We computed the volume per atom and maximum atomic spin moment of 13 crystals that contain tin at the PBE level in VASP 6.6.1, and the table gathers the values.

```
crystal,volume per atom (Å³),max. spin moment of an atom (μB)
LuCrSn (Pnma),22.37,3.3
Zr2CoSn4 (Cmcm),21.36,0.7
Lu3Mn2CoSn6 (Cmmm),21.12,2.9
LaFe3Sn6 (Pmmn),20.97,1.6
Hf5NiSn3 (P6_3/mcm),20.54,0.0
CoCu2SnS4 (C2),19.72,2.1
Ti5FeSn3 (P6_3/mcm),17.93,0.0
Cr2AlSn2 (Cmce),17.52,2.0
ZrMn6Sn6 (P6/mmm),17.39,2.3
CdCu2SnO4 (P4mm),15.55,0.1
NiRh2Sn (Heusler),14.86,0.6
NbFeSn2O6 (Amm2),13.99,3.9
Mn6GeSnC2 (P4/mmm),11.33,1.3
```

Comparing the maximum atomic spin moment with the volume per atom, no clear trend emerges across these crystals. Splitting the table, we find a mean volume per atom of 20.73 Å³ for the 3 crystals that contain cobalt and of 17.25 Å³ for all others. At the top end of the volume per atom values sits LuCrSn with 22.37 Å³. At the bottom end is Mn6GeSnC2 with 11.33 Å³.

The calculations do not establish that every crystal in this set can be made. Some exist only on paper.